The table below lists the work function and density of states near the Fermi level of 12 single layers, all calculated with PBE in GPAW.

```
crystal      work function (eV)  DOS within 0.2 eV of the Fermi level (states/eV per atom)
Ga2Te2S                    5.04                                                      0.376
ReSnS4                     5.47                                                      0.169
TiNbS4                     6.13                                                      0.460
Au2Te2S                    4.77                                                      0.591
YCI                        4.43                                                      0.303
Hf2TiTe3Se3                4.93                                                      0.245
LuNbSe4                    5.69                                                      0.157
MgCuO2                     5.14                                                      0.421
ZrTaMo2Se8                 5.49                                                      0.656
TiTaMo2Se8                 5.46                                                      0.625
TaWMo2Se8                  5.36                                                      0.485
ZrHfNbSe6                  5.13                                                      0.504
```

The largest work function belongs to TiNbS4 (6.13 eV). The smallest work function belongs to YCI (4.43 eV). In this table the density of states near the Fermi level and the work function are not related in any clear way.